**Computed maximum gap near the Fermi level and maximum atomic spin moment for point defects in crystals that contain chlorine**

Each row of the table is one of 11 point defects in crystals that contain chlorine, and the columns give the maximum gap near the Fermi level and maximum atomic spin moment. These values were obtained by calculation with HSE06@PBE in GPAW 26.7.0. The structures used here were relaxed beforehand with r2SCAN, another method.

| crystal | crystal structure | defect | max. gap near the Fermi level (eV) | max. spin moment of an atom (μB) |
|---|---|---|---|---|
| SrClF | P4/nmm | 25% O | 4.4 | 0.445 |
| YClO | P4/nmm | N-doped, cell of 24 atoms | 3.6 | 0.255 |
| CaCl2 | Pnnm | 12.5% Sb | 2.3 | 0.347 |
| PbCl2 | Pnma | 12.5% Sb | 2.2 | 0.318 |
| KAuCl4 | P2_1/c | Au vacancy (site 2 of 2), cell of 23 atoms | 1.7 | 0.347 |
| K5ICl4 | R-3m | Cl vacancy (site 2 of 2), cell of 29 atoms | 2.9 | 0.007 |
| NaCl | rock salt | Cl interstitial, cell of 33 atoms | 3.3 | 0.217 |
| Rb2SnCl6 | Fm-3m | Bi-doped, cell of 36 atoms | 2.4 | 0.140 |
| Li6BrClO2 | P4/mmm | Br vacancy, cell of 39 atoms | 3.1 | 0.010 |
| Ca3AsCl3 | Pm-3m | Cl vacancy, cell of 27 atoms | 1.5 | 0.022 |
| Li3BrCl2 | Immm | Se-doped, cell of 30 atoms | 4.1 | 0.314 |

For maximum atomic spin moment, the table runs from 0.007 μB for the Cl vacancy in K5ICl4 up to 0.445 μB for SrClF with 25% O. For maximum atomic spin moment and maximum gap near the Fermi level, this table shows no clear relation. A close match in maximum atomic spin moment does not mean a close match in maximum gap near the Fermi level. With 0.318 μB and 0.314 μB, PbCl2 with 12.5% Sb and Se-doped Li3BrCl2 are nearly equal in maximum atomic spin moment, yet their maximum gap near the Fermi level is 2.2 eV and 4.1 eV.